Calculated ionisation energy, mean nearest-neighbour distance, surface energy and electron affinity for films with (11-20) faces

The following 10 films with (11-20) faces were calculated with PBE in the unnamed plane-wave code. The table gives their ionisation energy, mean nearest-neighbour distance, surface energy and electron affinity.

| crystal | crystal structure | film | ionisation energy (eV) | mean nearest-neighbour distance (Å) | surface energy (J/m²) | electron affinity (eV) |
|---|---|---|---|---|---|---|
| CsKPtBr3Cl3(11-20) | R3m | 15.0 Å | 6.639 | 2.6518 | 0.07 | 5.0 |
| AlGaO3(11-20) | R-3 | 4.9 Å | 6.741 | 1.8452 | 1.48 | 4.7 |
| AlGaBAs3(11-20) | P3m1 | 7.7 Å | 5.080 | 2.2596 | 0.46 | 4.3 |
| MgS2(11-20) | R-3m | 21.9 Å | 5.148 | 2.2621 | 0.56 | 4.2 |
| Sn4PbTe2S3(11-20) | R3m | 6.5 Å | 4.398 | 2.6970 | 0.30 | 3.9 |
| Zn2Cd2Te3Se(11-20) | R3m | 6.7 Å | 5.349 | 2.6355 | 0.24 | 3.8 |
| Al2CS(11-20) | R3m | 6.9 Å | 4.835 | 2.0030 | 1.17 | 3.7 |
| Li4CuAgSb2(11-20) | R3m | 6.9 Å | 3.652 | 2.6419 | 0.49 | 3.6 |
| RbTlSnF6(11-20) | P3m1 | 9.3 Å | 7.849 | 2.1817 | 0.19 | 3.0 |
| ZrCdSeC(11-20) | P3m1 | 4.0 Å | 4.153 | 2.1508 | 0.54 | 3.0 |

- Ranked by surface energy, the crystals largely fall in the reverse order in mean nearest-neighbour distance, but the match is not exact.
- Compare Li4CuAgSb2(11-20) and RbTlSnF6(11-20): the surface energy is 0.49 J/m² for Li4CuAgSb2(11-20) and 0.19 J/m² for RbTlSnF6(11-20), so Li4CuAgSb2(11-20) has the higher surface energy. Its mean nearest-neighbour distance is nevertheless larger, at 2.6419 Å against 2.1817 Å.
- The largest and smallest values of mean nearest-neighbour distance are found for Sn4PbTe2S3(11-20) (2.6970 Å) and AlGaO3(11-20) (1.8452 Å) respectively.